**Summary of calculated minimum optical phonon frequency, lattice parameter a, formation energy and maximum zone-centre phonon frequency without LO shift in crystals with the fluorite structure**

Here we summarize SevenNet-l3i5 calculations in SevenNet of the minimum optical phonon frequency, lattice parameter a, formation energy and maximum zone-centre phonon frequency without LO shift for 15 crystals with the fluorite structure.

```
crystal  min. optical phonon at Γ (cm⁻¹)  a (Å)  formation energy (eV/atom)  max. phonon at Γ, no LO shift (cm⁻¹)
CrH2                               690.0   4.11                       0.048                               1321.84
TiH2                              1074.0   4.42                      -0.489                               1256.74
ZrO2                               212.3   5.15                      -3.279                                547.10
AlMo2                              -88.7   6.05                       0.649                                364.88
MnSi2                              238.0   5.51                      -0.269                                347.03
CaF2                               216.3   5.51                      -3.971                                302.22
CoSi2                              286.1   5.37                      -0.494                                300.42
NiSi2                              262.8   5.44                      -0.361                                274.35
RuSi2                              115.6   5.69                      -0.315                                270.78
NiCu2                              169.7   5.48                       0.376                                258.92
CoMo2                               86.0   5.75                       0.580                                229.87
NiW2                               138.9   5.77                       0.680                                228.15
ZrS2                               186.7   6.30                      -1.294                                227.12
ZrSe2                              115.2   6.64                      -1.081                                155.49
PtW2                                74.6   6.07                       0.660                                130.78
```

In this table, ZrSe2 has the largest lattice parameter a, at 6.64 Å, and CrH2 the smallest, at 4.11 Å. In general, crystals with a higher minimum optical phonon frequency have a smaller lattice parameter a, although the relation is only approximate. The trend does not hold for ZrS2 and CoMo2. With 186.7 cm⁻¹ against 86.0 cm⁻¹, ZrS2 has the higher minimum optical phonon frequency, and still its lattice parameter a, at 6.30 Å, is larger than that of CoMo2, at 5.75 Å. ZrSe2 and AlMo2 also go against the tendency. The minimum optical phonon frequency of ZrSe2 is higher (115.2 cm⁻¹ against -88.7 cm⁻¹), but its lattice parameter a (6.64 Å) is larger than that of AlMo2 (6.05 Å). Averaged over the 3 crystals that contain zirconium, the lattice parameter a is 6.03 Å. For the rest of the table it is 5.43 Å.

A word on reading the phonon table: frequencies are imaginary wherever a negative number is shown, and that tells us the structure is unstable in this form.